### A table of films with (11-20) faces with their band gap and surface energy

We calculated the band gap and surface energy of 8 films with (11-20) faces with PBE in ABINIT, and the table collects the results.

```
crystal,crystal structure,film,band gap (eV),surface energy (J/m²)
LaBiS3(11-20),P3m1,9.2 Å,1.95,0.2
ZnCdHgSe3(11-20),P3m1,6.4 Å,1.23,0.2
AlBN2(11-20),R3m,8.6 Å,2.46,1.2
AlB2P3(11-20),P3m1,3.4 Å,1.52,0.6
AlP(11-20),wurtzite,3.9 Å,2.22,0.7
ZrNbC2(11-20),R-3m,4.9 Å,0.00,3.2
In(11-20),R-3m,9.0 Å,0.00,0.4
Ga3AlAs4(11-20),P3m1,10.1 Å,1.23,0.5
```

The band gap does not follow the surface energy in any clear way here. A mean band gap of 1.86 eV holds for the 4 crystals that contain aluminium, against 0.79 eV for the rest.